Crystals of three elements: elastic constant C44, elastic constant C12 and Debye temperature

Included here are 7 crystals of three elements, each with its elastic constant C44, elastic constant C12 and Debye temperature. The calculations were carried out in MACE 0.3.16 at the MACE-MPA-0 level.

| crystal | C44 (GPa) | C12 (GPa) | elastic Debye temperature (K) |
|---|---|---|---|
| Hf2GeO6 (P-3m1) | 180.80 | 158 | 487 |
| ScCo3C (Pm-3m) | 63.10 | 107 | 491 |
| ZnCd2S3 (P3m1) | 14.63 | 40 | 234 |
| In2Ni3Sn (P6/mmm) | 41.30 | 86 | 316 |
| TaWGe4 (P4/mmm) | 109.59 | 130 | 401 |
| TaVC2 (P4/mmm) | 149.50 | 271 | 654 |
| ZnHg3S4 (P6_3mc) | 14.90 | 43 | 185 |

Sorting the table by elastic constant C12 shows that the Debye temperature is mostly higher where the elastic constant C12 is higher, though not in every case. Hf2GeO6 and ScCo3C go against this tendency. The elastic constant C12 of Hf2GeO6 is higher (158 GPa compared with 107 GPa), but its Debye temperature, at 487 K, is lower than the 491 K of ScCo3C. Of the crystals listed, ZnHg3S4 has the lowest Debye temperature (185 K) and TaVC2 the highest (654 K).